# Calculated maximum instantaneous d-shell moment and maximum lasting d-shell moment for crystals of space group P-6m2

We calculated the maximum instantaneous d-shell moment and maximum lasting d-shell moment of 12 crystals of space group P-6m2 with PBEsol+DMFT, using w2dynamics 1.1.5 on the bands of Quantum ESPRESSO 7.5. The results are shown in the table below. Before these calculations, the crystal structures had been relaxed with PBEsol. DMFT describes the paramagnet at 600 K. The mean atomic mass in the table comes from the formula of each crystal, not from the calculations.

| crystal | max. instantaneous moment of a d shell (μB) | mean atomic mass (u) | max. lasting moment of a d shell (μB) |
|---|---|---|---|
| MnCN2 | 4.8 | 24 | 4.7 |
| FeCN2 | 3.7 | 24 | 3.7 |
| V3N | 2.0 | 42 | 0.4 |
| Mn3N | 2.1 | 45 | 0.3 |
| Fe3N | 2.2 | 45 | 1.4 |
| Fe3Co4Ni | 2.2 | 58 | 1.4 |
| FeCo4Ni3 | 2.5 | 58 | 2.0 |
| NiCu | 1.0 | 61 | 0.3 |
| ZrTi | 1.7 | 70 | 0.2 |
| Ta3V2N5 | 1.7 | 71 | 0.1 |
| Ta3Nb2N5 | 1.6 | 80 | 0.0 |
| Fe3GePb2 | 2.1 | 109 | 1.4 |

The maximum lasting d-shell moment spans a range from 0.0 μB for Ta3Nb2N5 up to 4.7 μB for MnCN2. These are the smallest and largest values in the table. The maximum instantaneous d-shell moment and the maximum lasting d-shell moment tend to go together here. In most cases, a crystal whose maximum instantaneous d-shell moment is larger also has a maximum lasting d-shell moment that is larger, although there can be exceptions. One exception is given by Ta3V2N5 and NiCu, with values of maximum instantaneous d-shell moment of 1.7 μB and 1.0 μB and values of maximum lasting d-shell moment of 0.1 μB and 0.3 μB. Here the crystal with the larger maximum instantaneous d-shell moment, Ta3V2N5, has the smaller maximum lasting d-shell moment.